Results: density, formation energy and mean nearest-neighbour distance of crystals of space group P-6m2

For 19 crystals of space group P-6m2, the density, formation energy and mean nearest-neighbour distance were computed with PET-OMat-S using UPET, and the results are collected in the following table.

```
crystal      density (g/cm³)  formation energy (eV/atom)  mean nearest-neighbour distance (Å)
ScAlSi                   3.1                       -0.44                                 2.59
Sc2AlP3                  3.2                       -0.97                                 2.62
Ca2TeSe                  4.0                       -1.76                                 3.08
BaSrNi2S6                4.2                       -0.87                                 2.48
CdZnS2                   4.4                       -0.54                                 2.46
SrSnP                    4.6                       -0.49                                 3.01
Y4BiSbS3                 5.1                       -1.46                                 2.83
Al2CuAg                  6.1                       -0.08                                 2.64
Ni3Si2                   6.4                       -0.44                                 2.30
AlCd3                    7.0                        0.07                                 3.01
Nb2SeS                   7.3                       -0.72                                 2.56
La2Zn6SiPb3              7.8                       -0.04                                 2.88
Ni2TeSe                  7.9                       -0.19                                 2.57
NdFeAuSi3                8.0                       -0.28                                 2.58
InCu4Bi                  9.4                        0.24                                 2.60
InCuPd                   9.6                       -0.22                                 2.63
FePd9                   11.2                       -0.01                                 2.72
Cu3Pt                   12.3                       -0.06                                 2.57
TaW5N6                  15.7                       -0.36                                 2.21
```

A broad positive relation between density and formation energy is observed: a higher density mostly goes with a higher formation energy. Compare TaW5N6 and AlCd3: the density is higher for TaW5N6 (15.7 g/cm³ against 7.0 g/cm³), whereas the formation energy of TaW5N6 is lower (-0.36 eV/atom against 0.07 eV/atom). This does not follow the tendency.